## Crystals of space group R3 and their band gap and net spin moment per atom

For 8 crystals of space group R3, the table gives the band gap and net spin moment per atom. These values come from calculations with r2SCAN, carried out in GPAW 26.7.0.

| crystal | band gap (eV) | net moment per atom (μB) |
|---|---|---|
| Ta2VMoO6 | 0.00 | 0.301 |
| TiV2RuO6 | 0.20 | 0.400 |
| Sc2TiBiO6 | 0.59 | 0.100 |
| AlFe2BiO6 | 1.37 | 0.000 |
| Ni3TeO6 | 1.58 | 0.200 |
| AlFeBi2O6 | 1.82 | 0.500 |
| SrHfFe2O6 | 1.84 | 0.000 |
| HfTiNi2O6 | 2.39 | 0.400 |

Between the net spin moment per atom and the band gap there is no clear relation in this table.